## Table of ionisation energy, electron affinity and minimum direct gap for films that contain phosphorus

Each row holds one of 7 films that contain phosphorus. The columns give ionisation energy, electron affinity and minimum direct gap. The values come from calculations with rSCAN in GPAW. These calculations start from structures relaxed with r2SCAN.

```
crystal         crystal structure                    film  ionisation energy (eV)  electron affinity (eV)  minimum direct gap (eV)
In2AsP(11-20)                 R3m                   6.3 Å                   5.336                   4.533                    1.101
GaP(110)              zinc blende                  13.6 Å                   5.644                   4.381                    1.982
Al3As2P(110)                    –  12 Å, P at the surface                   5.685                   4.325                    1.911
AlGa3As3P(010)                 Cm                   9.9 Å                   5.450                   4.310                    1.458
GaIn2P3(010)                 Imm2                  18.2 Å                   5.347                   3.962                    1.385
GaAlP2(11-20)                P3m1                   3.8 Å                   6.166                   3.777                    2.549
Al2PN(11-20)                 P3m1                   8.6 Å                   5.282                   3.756                    1.526
```

Where the minimum direct gap is larger, the ionisation energy is usually higher too. The tendency fails for Al2PN(11-20) and GaIn2P3(010). The minimum direct gap is 1.526 eV for Al2PN(11-20) and 1.385 eV for GaIn2P3(010). The ionisation energy is 5.282 eV for Al2PN(11-20) and 5.347 eV for GaIn2P3(010), so that of Al2PN(11-20) is lower. The ionisation energy ranges from 5.282 eV for Al2PN(11-20) to 6.166 eV for GaAlP2(11-20).